The table lists 17 crystals that contain lithium with their band gap and mean nearest-neighbour distance. All values were calculated with LDA in Quantum ESPRESSO 7.5.

| crystal | structure | band gap (eV) | mean nearest-neighbour distance (Å) |
|---|---|---|---|
| LiLaCdP2 | Pmmm | 0.00 | 2.5932 |
| Li8SnO6 | P6_3cm | 2.52 | 1.9104 |
| LiCrS2 | P-3m1 | 0.00 | 2.4053 |
| Cs2LiSbBr6 | P4/mmm | 0.00 | 2.8682 |
| LiPd2Ge | Heusler | 0.00 | 2.5671 |
| LiAgO | P6_3/mmc | 0.00 | 2.0670 |
| K3Li5S4 | P-43m | 2.80 | 2.6732 |
| LiIn2AgPt4 | P4/mmm | 0.00 | 2.7464 |
| CsLiO | P6_3/mmc | 1.73 | 2.3613 |
| Na3LiO2 | Pn-3m | 2.62 | 2.2803 |
| LiLaCdSb2 | Pmmm | 0.00 | 2.9492 |
| LiGaTe2 | I-42d | 1.56 | 2.6185 |
| LiPt3 | Cu3Au type | 0.00 | 2.6853 |
| LiCl | CsCl type | 4.51 | 2.7514 |
| Li3Sb | P6_3/mmc | 0.35 | 2.6317 |
| NaLi2As | Heusler | 1.02 | 2.7151 |
| LiLaP2O7 | I-4m2 | 0.00 | 1.7824 |

For these crystals, the band gap and the mean nearest-neighbour distance do not seem to be related. The mean nearest-neighbour distance ranges from 1.7824 Å for LiLaP2O7 to 2.9492 Å for LiLaCdSb2.